**Point defects in crystals that contain titanium: substitution energy and density of states near the Fermi level**

The table lists the substitution energy and density of states near the Fermi level of 10 point defects in crystals that contain titanium, calculated with PBEsol in VASP 6.6.1.

| crystal | crystal structure | defect | substitution energy (eV) | DOS within 0.4 eV of the Fermi level (states/eV per atom) |
|---|---|---|---|---|
| Hf2Ti6CN7 | I4/mmm | Sn-doped, cell of 32 atoms | 6.481 | 0.4 |
| TiMoCN | P3m1 | In-doped, cell of 36 atoms | 2.671 | 0.5 |
| HfTi2CN2 | P-3m1 | Mo-doped, cell of 24 atoms | 2.138 | 0.3 |
| TiAs | NiAs type | Cr-doped, −0.8% biaxial strain in the (0001) plane, cell of 36 atoms | 1.762 | 0.8 |
| Sr2TiNbO6 | I4/m | Sc-doped, cell of 30 atoms | 1.586 | 0.3 |
| TiNi3As4 | P-3m1 | Ta-doped, cell of 32 atoms | 0.915 | 0.5 |
| TiNiSi2 | P4/mmm | Sc-doped, cell of 32 atoms | 0.299 | 0.5 |
| Ti8C5 | R-3m | Se-doped, cell of 26 atoms | 0.243 | 0.5 |
| Ti2NbAl12Mo | Pmmm | Ge-doped, cell of 32 atoms | -0.078 | 0.3 |
| TiAl4Cu | Cmmm | Fe-doped, cell of 24 atoms | -0.802 | 0.5 |

At 6.481 eV, the substitution energy of Sn-doped Hf2Ti6CN7 is the highest in the set. Fe-doped TiAl4Cu has the lowest, -0.802 eV. In this set the substitution energy does not follow the density of states near the Fermi level in any clear way. For the 3 crystals that contain nitrogen, the substitution energy averages 3.763 eV. The rest average 0.561 eV.